Calculations with r2SCAN in VASP 6.6.1 gave the volume per atom and density of 8 crystals of two elements. The table below shows the results.

```
crystal             volume per atom (Å³)  density (g/cm³)
CsN2 (I4/mmm)                     25.776             3.46
ZnCl2 (Pna2_1)                    25.242             2.99
Sc5Ge3 (P6_3/mcm)                 20.179             4.55
InAu3 (Pmmn)                      18.450            15.88
Zn3Sn (I4/mmm)                    17.661             7.40
LuPd3 (Cu3Au type)                16.698            12.29
Pd2As (Cmc2_1)                    15.725            10.13
MnIr (P4/mmm)                     13.767            14.91
```

The smallest volume per atom is found for MnIr, with 13.767 Å³. The largest is found for CsN2, with 25.776 Å³. The table shows a tendency. The larger the volume per atom, the lower the density, in most cases.

InAu3 goes against this tendency when set beside Pd2As. Its volume per atom is larger (18.450 Å³ against 15.725 Å³). Its density is higher (15.88 g/cm³ against 10.13 g/cm³). Although its atoms take up more room, InAu3 is denser than Pd2As. Its atoms are heavier on average, at 176.43 u against 95.92 u. Since density is mean atomic mass over volume per atom, this explains the difference.